Calculations with VASP at the r2SCAN level supply the defect formation energy, maximum shift of a host atom and outward shift of the neighbours of the 16 point defects in crystals that contain phosphorus assembled in the table.

| crystal | crystal structure | defect | defect formation energy (eV) | max. shift of a host atom (Å) | mean outward shift of neighbours (Å) |
|---|---|---|---|---|---|
| GaAlP2 | R3m | Al vacancy, cell of 27 atoms | 3.41 | 0.532 | 0.0 |
| Ga2InP3 | P3m1 | P vacancy (next to 4 Ga), cell of 23 atoms | 3.55 | 0.417 | -0.1 |
| In4As3P | R3m | In vacancy (site 3 of 4), cell of 31 atoms | 4.40 | 0.370 | -0.1 |
| GaIn5As5P | P3m1 | As vacancy (site 5 of 5), cell of 35 atoms | 2.84 | 0.366 | -0.3 |
| Al2InPN2 | P3m1 | N vacancy (next to 3 Al and 1 In), cell of 23 atoms | 3.34 | 0.362 | 0.1 |
| GaInP2 | P3m1 | P-on-In antisite, cell of 36 atoms | 2.14 | 0.255 | -0.1 |
| K4ZnP2 | R-3m | Zn-on-P antisite, cell of 28 atoms | 3.20 | 0.246 | 0.2 |
| Y2PF3 | Cmmm | P vacancy, cell of 23 atoms | 3.81 | 0.200 | 0.1 |
| CaZn2P2 | P-3m1 | Ca-on-Zn antisite, cell of 30 atoms | -0.23 | 0.193 | 0.2 |
| FeP2 | Pnnm | Fe vacancy, cell of 23 atoms | 2.30 | 0.158 | 0.0 |
| Sr3P4 | Fdd2 | Sr vacancy (site 2 of 2), cell of 27 atoms | 1.93 | 0.157 | 0.0 |
| In5SbAs3P | Cm | Sb-on-As antisite (site 1 of 3), cell of 30 atoms | 0.42 | 0.157 | 0.1 |
| Sr2Au2AsP | P-6m2 | Au-on-As antisite, cell of 24 atoms | 1.33 | 0.136 | 0.1 |
| Al2Ga4As3P3 | P3m1 | P-on-As antisite (site 3 of 3), cell of 36 atoms | -0.15 | 0.070 | -0.1 |
| Al5As3P2 | R3m | As-on-P antisite (site 1 of 2), cell of 40 atoms | 0.21 | 0.068 | 0.1 |
| Ta2Nb4AsP5 | Cm | As-on-P antisite (site 2 of 5), cell of 36 atoms | 0.74 | 0.049 | 0.0 |

The Ca-on-Zn antisite in CaZn2P2 has the lowest defect formation energy in the table, -0.23 eV, whereas that of the In vacancy in In4As3P, 4.40 eV, is the highest. The data suggest that the maximum shift of a host atom is generally larger in crystals whose defect formation energy is higher. One pair that goes against it is the P vacancy in Y2PF3 and the As vacancy in GaIn5As5P. Although the P vacancy in Y2PF3 has the higher defect formation energy, 3.81 eV compared with 2.84 eV, its maximum shift of a host atom of 0.200 Å is smaller than the 0.366 Å of the As vacancy in GaIn5As5P. The defects are neutral, and their energies refer to atoms exchanged with the pure elements.